Point defects in crystals that contain nitrogen: maximum gap near the Fermi level and maximum atomic spin moment

Below are the calculated maximum gap near the Fermi level and maximum atomic spin moment of 10 point defects in crystals that contain nitrogen. All values were obtained with HSE06+D3(BJ) in VASP. Prior to these calculations, the structures were relaxed with PBEsol.

| crystal | crystal structure | defect | max. gap near the Fermi level (eV) | max. spin moment of an atom (μB) |
|---|---|---|---|---|
| GaInN2 | P3m1 | In vacancy (site 1 of 2), cell of 31 atoms | 0.683 | 0.507 |
| GaIn3N4 | P3m1 | In vacancy (site 1 of 3), cell of 31 atoms | 0.925 | 0.558 |
| Ge2SnN4 | Imma | 6.25% C | 0.943 | 0.308 |
| Si5GeN8 | R-3m | C-doped, cell of 28 atoms | 1.613 | 0.355 |
| Ge3N4 | Fd-3m | C-doped, cell of 28 atoms | 1.625 | 0.304 |
| AlBN2 | Pmc2_1 | 25% Hg | 2.793 | 0.266 |
| MgSiN2 | Pna2_1 | Ag-doped, cell of 32 atoms | 3.502 | 0.296 |
| Si3Ge3N8 | P-6 | In-doped, cell of 28 atoms | 3.518 | 0.198 |
| AlN | wurtzite | Ge-doped, −0.5% biaxial strain in the (0001) plane, cell of 36 atoms | 4.162 | 0.211 |
| Si3N4 | P6_3/m | 16.7% Al | 4.677 | 0.239 |

Si3N4 with 16.7% Al shows the largest maximum gap near the Fermi level, 4.677 eV, while the In vacancy in GaInN2 shows the smallest maximum gap near the Fermi level, 0.683 eV. Where the maximum atomic spin moment is larger, the maximum gap near the Fermi level is usually smaller. Si3N4 with 16.7% Al and In-doped Si3Ge3N8 run against this tendency: Si3N4 with 16.7% Al has the larger maximum atomic spin moment (0.239 μB against 0.198 μB), yet its maximum gap near the Fermi level is larger (4.677 eV against 3.518 eV). Averaged over the 4 crystals that contain silicon, the maximum gap near the Fermi level is 3.327 eV, against 1.855 eV for the rest.